Calculated values only: elastic constant C13, elastic constant C33 and elastic constant C12 of 16 crystals of space group P3m1, obtained with MACE 0.3.16 at the MACE-MPA-0 level. Mean atomic masses come from the formulas, not from the calculations.

\begin{tabular}{lrrrr}
\hline
crystal & C13 (GPa) & mean atomic mass (u) & C33 (GPa) & C12 (GPa) \\
\hline
NbRuMo & 184.8 & 96.6 & 333.02 & 280.37 \\
TiCr3Mo4N8 & 235.6 & 43.7 & 684.83 & 232.43 \\
ZrTaNb2N4 & 210.5 & 64.3 & 541.41 & 201.48 \\
ZrTiCrN3 & 173.0 & 38.9 & 384.03 & 161.38 \\
Ag2Pd7Sn3 & 83.6 & 109.7 & 168.70 & 110.61 \\
MgZnO2 & 90.5 & 30.4 & 173.98 & 106.61 \\
Zn2CuO3 & 85.6 & 40.4 & 188.66 & 106.60 \\
MnCoNi & 42.6 & 57.5 & 280.94 & 105.14 \\
Si2GeC3 & 62.9 & 27.5 & 455.57 & 104.52 \\
CaTiSeO2 & 73.4 & 39.8 & 186.40 & 90.48 \\
AlGaBP3 & 56.1 & 33.4 & 183.65 & 69.56 \\
MgZnHgO3 & 64.2 & 56.4 & 192.52 & 67.54 \\
EuZn2SeC & 55.9 & 74.7 & 125.41 & 49.00 \\
Mn3CdSe4 & 30.2 & 74.1 & 57.33 & 37.00 \\
Mg3HgTe2SeS & 25.9 & 80.0 & 57.81 & 33.47 \\
BaZn2AsP & 38.8 & 74.8 & 102.09 & 31.84 \\
\hline
\end{tabular}

The elastic constant C33 ranges from 57.33 GPa for Mn3CdSe4 to 684.83 GPa for TiCr3Mo4N8. The elastic constant C33 mostly follows the elastic constant C12: the higher the one, the higher the other, with some exceptions.

Ag2Pd7Sn3 and MgZnHgO3 go against this: Ag2Pd7Sn3 has the higher elastic constant C12 (110.61 GPa against 67.54 GPa), yet its elastic constant C33 is lower, 168.70 GPa against 192.52 GPa. Averaged over the 3 crystals that contain nitrogen, the elastic constant C33 is 536.76 GPa, against 192.78 GPa for the rest.